## Table of density, minimum optical phonon frequency and maximum zone-centre phonon frequency without LO shift for crystals of space group Cmmm

The table below covers 10 crystals of space group Cmmm. Its columns give the density, minimum optical phonon frequency and maximum zone-centre phonon frequency without LO shift. None of these values was measured. They come from MACE-MPA-0+D3(BJ) calculations in MACE 0.3.16. The mean atomic mass is listed for comparison. It is worked out from the formula alone.

\begin{tabular}{lrrrr}
\hline
crystal & mean atomic mass (u) & density (g/cm³) & min. optical phonon at Γ (cm⁻¹) & max. phonon at Γ, no LO shift (cm⁻¹) \\
\hline
Al2TeO6 & 31 & 5.2 & 131.1 & 787.63 \\
HfGeO4 & 53 & 7.9 & 121.2 & 781.32 \\
GeSn3O8 & 46 & 6.6 & 107.2 & 742.90 \\
Zr3GeO8 & 40 & 5.4 & 63.6 & 755.61 \\
Ba2SrZr3O9 & 52 & 5.8 & -61.3 & 782.42 \\
SrCaZr2O6 & 41 & 4.9 & -112.7 & 749.22 \\
Ti2SnPb3O9 & 65 & 8.5 & -152.7 & 790.74 \\
Lu3NbO7 & 66 & 8.6 & -190.1 & 777.43 \\
VGaO4 & 31 & 5.1 & -229.1 & 757.05 \\
TaAl3O7 & 34 & 5.4 & -330.8 & 923.09 \\
\hline
\end{tabular}

The minimum optical phonon frequency and the maximum zone-centre phonon frequency without LO shift do not follow each other in any clear way in this set. Of all crystals here, Al2TeO6 has the highest minimum optical phonon frequency: 131.1 cm⁻¹. TaAl3O7 has the lowest minimum optical phonon frequency: -330.8 cm⁻¹. The 3 crystals that contain germanium have a mean minimum optical phonon frequency of 97.3 cm⁻¹. For the others the mean is -135.1 cm⁻¹. A quick word on the phonon table. Negative entries are not real negative frequencies. They mark imaginary ones, and those show that this form of the structure is not stable.